The table covers 9 crystals of 5 elements. Their mean nearest-neighbour distance, maximum atomic spin moment and band gap were not measured but calculated, using PBE as implemented in VASP.

| crystal | structure | mean nearest-neighbour distance (Å) | max. spin moment of an atom (μB) | band gap (eV) |
|---|---|---|---|---|
| SrEuZrHfO6 | F-43m | 2.24 | 6.660 | 0.26 |
| EuHfTiPbO6 | F-43m | 2.16 | 6.565 | 0.00 |
| BaSrDyNbO6 | F-43m | 2.22 | 4.824 | 0.00 |
| LaDyRu6B3C | P-6m2 | 2.31 | 4.668 | 0.00 |
| BaSr2CdFe2O6 | Cm | 2.12 | 2.910 | 0.00 |
| BaNbCrPbO6 | F-43m | 2.18 | 2.682 | 0.89 |
| YMn6SiGe2Sn3 | P-6m2 | 2.62 | 2.168 | 0.00 |
| BaSrHfRuO6 | F-43m | 2.19 | 1.389 | 0.00 |
| BaSrMgReO6 | F-43m | 2.14 | 0.726 | 0.00 |

The table showed no evident trend linking the mean nearest-neighbour distance to the maximum atomic spin moment. The mean nearest-neighbour distance was largest for YMn6SiGe2Sn3 and smallest for BaSr2CdFe2O6, with values of 2.62 Å and 2.12 Å.

Some of the crystals listed here exist only on paper. The calculations did not establish whether each of them can be made.